The 7 crystals of space group C2 that contain oxygen below are listed with their lattice parameter c, minimum direct gap and mean nearest-neighbour distance, computed by vdW-DF-C09 in SIESTA 5.4.2.

```
crystal     c (Å)  minimum direct gap (eV)  mean nearest-neighbour distance (Å)
Si2CO6     5.0507                      6.3                               1.5004
LiAlAs2O7  4.6659                      2.9                               1.7557
LiGaAs2O7  4.7384                      2.4                               1.7699
LiScAs2O7  4.8600                      3.3                               1.7796
ZnGe2SnO7  4.9576                      1.9                               1.8306
MgGe2SnO7  4.9334                      2.2                               1.8361
CdGe2SnO7  4.9003                      1.6                               1.8479
```

No crystal in the table exceeds Si2CO6 in lattice parameter c (5.0507 Å), and none falls below LiAlAs2O7 (4.6659 Å). The data show no systematic dependence of lattice parameter c on mean nearest-neighbour distance.

Whether each of these crystals can actually be made is not determined by such calculations, and some are known only on paper.